For 9 crystals of space group Cmmm, I calculated the transverse speed of sound, mean nearest-neighbour distance and shear modulus with HSE06, using the unnamed code. The values are collected below. The mean atomic mass follows from the formula alone and was not calculated.

| crystal | transverse speed of sound (km/s) | mean atomic mass (u) | mean nearest-neighbour distance (Å) | shear modulus (GPa) |
|---|---|---|---|---|
| CoIr2Sn3 | 2.70 | 133.3 | 2.66 | 86.59 |
| InMoO4 | 3.79 | 45.8 | 1.97 | 91.73 |
| LaWO4 | 2.74 | 64.5 | 2.02 | 56.04 |
| GaMoO4 | 4.51 | 38.3 | 1.93 | 125.35 |
| Al3Rh5 | 3.37 | 74.4 | 2.55 | 104.86 |
| La4TeSO4 | 2.15 | 77.9 | 2.59 | 28.45 |
| HfSnO4 | 3.60 | 60.2 | 2.07 | 105.39 |
| AlMoO4 | 5.36 | 31.2 | 1.89 | 152.65 |
| Zn2CdCo6Si3 | 3.49 | 56.8 | 2.37 | 101.08 |

On the whole, the shear modulus follows the transverse speed of sound: where the transverse speed of sound is higher, the shear modulus is usually higher too. An exception is InMoO4: its transverse speed of sound (3.79 km/s) is higher than that of Al3Rh5 (3.37 km/s), yet its shear modulus (91.73 GPa) is lower than that of Al3Rh5 (104.86 GPa).